# Calculated density, maximum zone-centre phonon frequency without LO shift and mean nearest-neighbour distance for crystals that contain magnesium

This table collects calculated density, maximum zone-centre phonon frequency without LO shift and mean nearest-neighbour distance for 9 crystals that contain magnesium. The method throughout is CHGNet 0.3.0, and the program is the chgnet package. The mean atomic mass is not a result of the calculations. It follows directly from the chemical formula.

\begin{tabular}{lrrrrr}
\hline
crystal & structure & density (g/cm³) & max. phonon at Γ, no LO shift (cm⁻¹) & mean atomic mass (u) & mean nearest-neighbour distance (Å) \\
\hline
Mg2Sn & antifluorite & 3.5 & 166.6 & 55.77 & 2.950 \\
MgZn & Pmma & 4.1 & 204.3 & 44.84 & 2.832 \\
MgCdCo4O6 & Cm & 5.0 & 413.1 & 39.04 & 2.009 \\
MgO & zinc blende & 2.7 & 423.6 & 20.15 & 2.011 \\
MgCuW2O8 & P2 & 7.1 & 771.3 & 48.63 & 1.917 \\
Mg3Te2Se & Imm2 & 3.5 & 238.1 & 67.85 & 2.675 \\
LiMg & CsCl type & 1.3 & 247.4 & 15.62 & 2.981 \\
MgS & P6\_3mc & 2.0 & 277.0 & 28.18 & 2.464 \\
MgF2 & rutile & 3.1 & 458.6 & 20.77 & 2.011 \\
\hline
\end{tabular}

Broadly, the mean nearest-neighbour distance moves against the maximum zone-centre phonon frequency without LO shift: a higher maximum zone-centre phonon frequency without LO shift mostly goes with a smaller mean nearest-neighbour distance. One exception is LiMg. Its maximum zone-centre phonon frequency without LO shift is higher than that of MgZn (247.4 cm⁻¹ against 204.3 cm⁻¹), yet its mean nearest-neighbour distance is larger (2.981 Å against 2.832 Å). The mean nearest-neighbour distance ranges from 1.917 Å for MgCuW2O8 to 2.981 Å for LiMg.